## Calculated formation energies for crystals that contain indium

The table gives calculated values of the formation energies for 6 crystals that contain indium. The calculations were done in VASP with PBEsol. The mean atomic mass is included for comparison. It is found from the formula rather than from the calculations.

\begin{tabular}{lrrr}
\hline
crystal & structure & mean atomic mass (u) & formation energy (eV/atom) \\
\hline
In5Au2Sb7 & R3m & 130 & 0.013 \\
Ga4In3Sb7 & R3m & 105 & -0.075 \\
In5As3P2 & Imm2 & 86 & -0.194 \\
ScIn4SbAs5N & P3m1 & 85 & -0.049 \\
BaNaInP2 & P-4m2 & 67 & -0.174 \\
Li2InAs & P4/mmm & 51 & -0.376 \\
\hline
\end{tabular}

Crystals with a higher formation energy mostly have a higher mean atomic mass as well, although this is a tendency and not a strict rule. An exception is ScIn4SbAs5N: its formation energy is higher than that of Ga4In3Sb7 (−0.049 eV/atom against −0.075 eV/atom), yet its mean atomic mass is lower (85 u against 105 u). The highest formation energy is found for In5Au2Sb7 and the lowest for Li2InAs, with values of 0.013 eV/atom and −0.376 eV/atom.